## Results for crystals that contain bismuth: band gaps

For 9 crystals that contain bismuth we calculated the band gaps with WC in Quantum ESPRESSO 7.5, and the results are in the table below. Before these calculations, all structures were relaxed with PBEsol. The mean atomic mass in the table comes straight from the formula, not from the calculations.

```json
[
  {"crystal": "B3BiO6", "structure": "C2", "mean atomic mass (u)": 34, "band gap (eV)": 3.9},
  {"crystal": "LiBiO3", "structure": "R-3c", "mean atomic mass (u)": 53, "band gap (eV)": 0.7},
  {"crystal": "InAu4Bi", "structure": "P-6m2", "mean atomic mass (u)": 185, "band gap (eV)": 0.0},
  {"crystal": "ZrCoBi", "structure": "half-Heusler", "mean atomic mass (u)": 120, "band gap (eV)": 1.0},
  {"crystal": "La2AlBiO6", "structure": "I4/m", "mean atomic mass (u)": 61, "band gap (eV)": 1.7},
  {"crystal": "Li2NbBiSe6", "structure": "R-3", "mean atomic mass (u)": 79, "band gap (eV)": 0.0},
  {"crystal": "Li2ScBiS4", "structure": "C2/m", "mean atomic mass (u)": 50, "band gap (eV)": 1.5},
  {"crystal": "LaAl2BiO6", "structure": "R32", "mean atomic mass (u)": 50, "band gap (eV)": 2.7},
  {"crystal": "Mg3BiAs2P", "structure": "P-6m2", "mean atomic mass (u)": 66, "band gap (eV)": 0.0}
]
```

On the whole, the mean atomic mass and the band gap move in opposite directions: a higher mean atomic mass tends to come with a smaller band gap. The trend breaks for ZrCoBi and Mg3BiAs2P. ZrCoBi has a mean atomic mass of 120 u and Mg3BiAs2P one of 66 u, yet the band gap is 1.0 eV for ZrCoBi and 0.0 eV for Mg3BiAs2P, so larger for ZrCoBi. Averaged over the 4 crystals that contain oxygen, the band gap is 2.2 eV. For the rest it is 0.5 eV. Calculations like these don't tell us whether all of these crystals can actually be made, and some of them exist only on paper.